Below are the transverse speed of sound, bulk modulus and formation energy of 10 crystals of four elements. All values were calculated with PET-OMat-S+D3(BJ) using UPET 0.3.1.

| crystal | transverse speed of sound (km/s) | bulk modulus (GPa) | formation energy (eV/atom) |
|---|---|---|---|
| Y4AlGaN6 (R3) | 2.73 | 123.91 | -1.36 |
| Cs2V2I3Br3 (P-3m1) | 1.16 | 15.54 | -1.32 |
| MgSn2I3Br3 (P31m) | 1.41 | 25.76 | -1.08 |
| AlGa2BN4 (P-42m) | 5.30 | 218.64 | -0.83 |
| Cd4TeSe2S (Pm) | 1.60 | 48.71 | -0.52 |
| Zn2HgSe2S (Imm2) | 1.91 | 60.12 | -0.52 |
| Cs5SrCaP3 (I-4m2) | 1.68 | 21.13 | -0.48 |
| Al2In5As6P (Imm2) | 2.42 | 59.95 | -0.22 |
| TlAgHg2Te4 (I-42m) | 1.31 | 38.35 | -0.06 |
| Ga4B2Sb3As3 (P3m1) | 2.23 | 63.87 | 0.22 |

Bulk modulus and transverse speed of sound tend to rise together here: a higher transverse speed of sound mostly comes with a higher bulk modulus. Not every pair follows this. For Cs5SrCaP3, the transverse speed of sound is higher than for TlAgHg2Te4 (1.68 km/s against 1.31 km/s), but the bulk modulus is lower (21.13 GPa against 38.35 GPa). Of all entries, AlGa2BN4 has the highest transverse speed of sound, at 5.30 km/s, and Cs2V2I3Br3 the lowest, at 1.16 km/s. Of the crystals in the table, 3 contain aluminium. Their mean transverse speed of sound is 3.48 km/s, while the remaining ones average 1.61 km/s.